The volume per atom and density of crystals of space group P3m1

This table gives calculated volume per atom and density for 9 crystals of space group P3m1. The method is rVV10, and the program is VASP 6.6.1. No calculation enters the mean atomic mass, which is fixed by the formula of each crystal.

| crystal | mean atomic mass (u) | volume per atom (Å³) | density (g/cm³) |
|---|---|---|---|
| AlB2P3 | 23.59 | 15.43 | 2.54 |
| AlB2As3 | 45.56 | 18.00 | 4.20 |
| AlB2Sb3 | 68.98 | 20.83 | 5.50 |
| Si3SnPbC3 | 55.77 | 15.66 | 5.91 |
| Ge2Te5SeC | 97.14 | 27.11 | 5.95 |
| GeBi2Sb2Se7 | 107.24 | 28.27 | 6.30 |
| HfTeS | 112.72 | 27.03 | 6.92 |
| Bi5SbTe3Se3 | 148.86 | 33.43 | 7.40 |
| ZrNb2WN4 | 64.61 | 11.31 | 9.48 |

In general, the mean atomic mass is higher where the density is higher, though not in every case. ZrNb2WN4 and GeBi2Sb2Se7 go against the tendency. With 9.48 g/cm³ against 6.30 g/cm³, the density of ZrNb2WN4 is higher, while its mean atomic mass, 64.61 u, is lower than that of GeBi2Sb2Se7, 107.24 u. Although GeBi2Sb2Se7 has the heavier atoms, it is the less dense of the two. Its atoms take up more room, 28.27 Å³ against 11.31 Å³ for ZrNb2WN4, and that is the reason. The density ranges from 2.54 g/cm³ for AlB2P3 to 9.48 g/cm³ for ZrNb2WN4.